Results for crystals that contain iron, density of states near the Fermi level and maximum atomic spin moment

The table below gives the density of states near the Fermi level and maximum atomic spin moment of 13 crystals that contain iron, all calculated with PBEsol in FLEUR. The structures used here were relaxed beforehand with PBE.

```
crystal,structure,DOS within 0.2 eV of the Fermi level (states/eV per atom),max. spin moment of an atom (μB)
GaFe3,Fm-3m,0.936,2.43
FeNi3,Cu3Au type,0.749,2.90
Fe2CoNiPd2,Amm2,0.804,2.99
FeCo2Pd2,I4/mmm,0.879,2.72
Fe5Pt2Os,Cmmm,1.217,2.69
Fe3Co,Cmmm,0.751,2.54
FeNiO3,R-3,0.683,1.30
Fe3Pt,P2/m,0.751,2.79
FeAu7,Im-3m,0.827,3.13
AlFe2B2,Cmmm,0.431,1.33
Fe2PdIr,P4/mmm,1.127,2.73
Fe2Co3Ni3,P-4m2,0.791,2.77
Fe3PdN,Pm-3m,0.848,2.53
```

Fe5Pt2Os has the highest density of states near the Fermi level in the table (1.217 states/eV per atom). The lowest density of states near the Fermi level belongs to AlFe2B2 (0.431 states/eV per atom). I see no clear link between the density of states near the Fermi level and the maximum atomic spin moment here.